Computed electron affinity, band gap and ionisation energy of films that contain gold

We calculated electron affinity, band gap and ionisation energy for 13 films that contain gold. The method was HSE06@PBE. The program was GPAW. The results are listed below. The structures used here come from an earlier relaxation with PBE.

| crystal | crystal structure | film | electron affinity (eV) | band gap (eV) | ionisation energy (eV) |
|---|---|---|---|---|---|
| Au2S3(010) | Fdd2 | 7.2 Å | 4.702 | 1.0 | 5.7 |
| RbAu(110) | CsCl type | 11.9 Å | 2.561 | 1.2 | 3.8 |
| AlAuO2(10-10) | P6_3/mmc | 10.2 Å | 4.192 | 1.2 | 5.4 |
| RbAuBr3(010) | C2/m | 11.2 Å | 5.290 | 1.6 | 6.9 |
| CsAu(110) | CsCl type | 12.4 Å | 2.182 | 1.7 | 3.9 |
| CsAuBr3(100) | I4/mmm | 15.9 Å | 5.037 | 1.7 | 6.7 |
| Cs3RbAg2Au6Se6(010) | – | 11 Å, Ag at the surface | 3.279 | 1.9 | 5.2 |
| K6Au6Ge3Te4Se8(010) | – | 10 Å, Te at the surface | 3.561 | 2.0 | 5.6 |
| K2Au2GeSe4(010) | Fddd | 14.0 Å | 3.558 | 2.2 | 5.8 |
| Cs3RbNa2Au6Se6(010) | – | 11 Å, Na at the surface | 2.599 | 2.3 | 4.9 |
| Cs3RbK2Au6Se6(010) | – | 11 Å, K at the surface | 2.337 | 2.4 | 4.7 |
| CsRbAu2Se2(010) | Amm2 | 14.3 Å | 2.250 | 2.5 | 4.7 |
| KNa2AuO2(001) | Pnnm | 4.0 Å | 0.728 | 2.6 | 3.4 |

Where the ionisation energy is higher, the electron affinity is usually larger too. Compare K2Au2GeSe4(010) with AlAuO2(10-10). The ionisation energy of K2Au2GeSe4(010), 5.8 eV, is higher than the 5.4 eV of AlAuO2(10-10). The electron affinity of K2Au2GeSe4(010), 3.558 eV, is smaller than the 4.192 eV of AlAuO2(10-10). This goes against the tendency. The electron affinity ranges from 0.728 eV for KNa2AuO2(001) to 5.290 eV for RbAuBr3(010).